**Maximum shift of a host atom and density of states near the Fermi level, computed for point defects in crystals that contain hafnium**

We calculated maximum shift of a host atom and density of states near the Fermi level for 15 point defects in crystals that contain hafnium with PBE+D3(BJ), using VASP, and put the results in the table below.

```
crystal	crystal structure	defect	max. shift of a host atom (Å)	DOS within 0.4 eV of the Fermi level (states/eV per atom)
Hf2Te3Se	P3m1	Hf vacancy (next to 3 Se and 3 Te), cell of 23 atoms	1.82	0.36
HfPt2Se6	P-3m1	Pt vacancy, cell of 35 atoms	0.72	0.25
HfPtSe3S	P3m1	Hf vacancy, cell of 23 atoms	0.62	0.30
Hf2TiTa2Se10	P3m1	Se vacancy (site 9 of 10), cell of 44 atoms	0.41	0.36
Hf2Te2SeS	P3m1	F interstitial, cell of 25 atoms	0.40	0.19
ZrHfTe2S2	Pm	Hf vacancy (site 2 of 2), cell of 23 atoms	0.40	0.31
Hf3Ti2Te4Se6	P3m1	Hf vacancy (site 2 of 3), cell of 44 atoms	0.22	0.45
HfTi4Se10	P-3m1	Ti vacancy (site 1 of 2), cell of 44 atoms	0.15	0.42
Hf2TeSe2S	P3m1	Te-on-S antisite, +1.2% biaxial strain in the (0001) plane, cell of 24 atoms	0.11	0.17
ZrHf4TeSe9	P3m1	Cu interstitial, cell of 46 atoms	0.09	0.17
ZrHfNbS6	P3m1	Zr-on-Nb antisite, cell of 36 atoms	0.06	0.23
HfTiSe4	P-3m1	Hf vacancy, cell of 23 atoms	0.05	0.50
HfNbS4	P-3m1	Hf-on-Nb antisite, cell of 24 atoms	0.03	0.29
HfTe2	CdI2 type	Hf vacancy, cell of 26 atoms	0.03	0.39
ZrHfTe2Se2	P2/m	Zr-on-Hf antisite, cell of 24 atoms	0.02	0.25
```

Of the crystals listed, 4 contain titanium. Their density of states near the Fermi level averages 0.43 states/eV per atom, against 0.26 states/eV per atom for the remaining ones. There's no obvious trend connecting density of states near the Fermi level with maximum shift of a host atom in these data.